For 10 crystals of space group P4/mmm we tabulate the net spin moment per atom and volume per atom. These are computed results, obtained with optB86b-vdW using VASP 6.6.1.

```
crystal,net moment per atom (μB),volume per atom (Å³)
AgRh,0.3,15.425
MnFePd6,1.1,14.451
MnPd,0.0,14.244
RbCoF3,0.0,13.830
Fe2PdPt,1.6,13.555
FeNiPt2,1.2,13.478
KCoF3,0.0,13.258
Co2NiSn,0.5,12.664
Mn2CoPt,0.7,11.868
TaCrC2,0.5,10.210
```

Sorting the crystals by volume per atom does not bring any clear order to the net spin moment per atom. The volume per atom ranges from 10.210 Å³ for TaCrC2 up to 15.425 Å³ for AgRh.